## Ionisation energy, electron affinity and minimum direct gap of films that contain germanium from calculation

Below are the calculated ionisation energy, electron affinity and minimum direct gap of 6 films that contain germanium. All values come from PBE+rVV10L calculations in VASP. Before these calculations, all structures had been relaxed with PBEsol.

\begin{tabular}{lrrrrr}
\hline
crystal & crystal structure & film & ionisation energy (eV) & electron affinity (eV) & minimum direct gap (eV) \\
\hline
Ge2Sb2Te5(010) & Cm & 6.0 Å & 4.32 & 3.81 & 0.5 \\
SiGe3Sn2(100) & Imm2 & 8.3 Å, H-capped & 4.41 & 3.96 & 0.4 \\
BeGeAs2(11-20) & R3m & 7.6 Å & 4.96 & 4.74 & 0.7 \\
MgGeO3(0001) & R-3 & 18.3 Å & 5.83 & 2.05 & 3.9 \\
ZrGeO4(001) & I4\_1/a & 7.9 Å & 7.54 & 3.70 & 3.9 \\
GeO2(0001) & P3\_221 & 19.0 Å & 8.35 & 4.98 & 3.5 \\
\hline
\end{tabular}

Of the crystals listed, GeO2(0001) has the highest ionisation energy (8.35 eV) and Ge2Sb2Te5(010) the lowest (4.32 eV). In general, the ionisation energy is higher where the minimum direct gap is larger.

The tendency fails for MgGeO3(0001) and GeO2(0001). Although MgGeO3(0001) has the larger minimum direct gap, 3.9 eV against 3.5 eV, its ionisation energy of 5.83 eV is lower than the 8.35 eV of GeO2(0001). The 3 crystals that contain oxygen have a mean ionisation energy of 7.24 eV. For the others, the mean is 4.56 eV.